The table lists minimum direct gaps for 11 crystals of two elements, calculated with G0W0@PBE in VASP. The crystal structures used here had been relaxed beforehand with PBE+D3(BJ). The mean atomic mass is not a result of the calculations, but follows directly from the chemical formula.

| crystal | structure | minimum direct gap (eV) | mean atomic mass (u) |
|---|---|---|---|
| BeI2 | Ibam | 5.7 | 87.6 |
| SbI3 | R-3 | 2.7 | 125.6 |
| TiS3 | P2_1/m | 1.0 | 36.0 |
| CdCl2 | P-4m2 | 5.0 | 61.1 |
| CdS | rock salt | 2.6 | 72.2 |
| Sb2S3 | C2/m | 1.3 | 67.9 |
| AuI | P4_2/ncm | 2.5 | 161.9 |
| BaCl2 | Pnma | 7.3 | 69.4 |
| GeS2 | I-42d | 3.7 | 45.6 |
| TeO2 | Pmc2_1 | 4.3 | 53.2 |
| HfS2 | CdI2 type | 2.7 | 80.9 |

In minimum direct gap, the table spans from TiS3, at 1.0 eV, up to BaCl2, at 7.3 eV. Sorting the crystals by minimum direct gap does not bring any clear order into their mean atomic masses. Among the 5 crystals that contain sulfur, the minimum direct gap averages 2.3 eV. For the remaining crystals, the average is 4.6 eV.